# Computed band gap and maximum atomic spin moment for sheets that contain chromium

The following table summarizes the band gap and maximum atomic spin moment of 14 sheets that contain chromium, as calculated with VASP at the HSEsol level. All calculations were performed on geometries previously relaxed with PBEsol.

| crystal | band gap (eV) | max. spin moment of an atom (μB) |
|---|---|---|
| CrPCl | 1.7 | 2.86 |
| NbCrS4 | 0.0 | 2.87 |
| NbCrSeS3 | 0.0 | 2.90 |
| NbCrSe2S2 | 0.0 | 2.94 |
| NbCrSe3S | 0.0 | 2.96 |
| Cr2BrCl5 | 3.7 | 2.96 |
| Cr2Br3Cl3 | 3.5 | 2.99 |
| CrCl3 | 4.0 | 2.99 |
| NbCrSe4 | 0.0 | 3.00 |
| CrBr2Cl | 3.4 | 3.00 |
| CrBr3 | 3.2 | 3.03 |
| Cr2IBr5 | 2.8 | 3.11 |
| TaCrTe4 | 0.0 | 3.13 |
| CrI3 | 2.1 | 3.16 |

The 5 crystals that contain niobium have a mean band gap of 0.0 eV, compared with 2.7 eV for the others. The maximum atomic spin moment does not vary in any systematic way with the band gap for these crystals.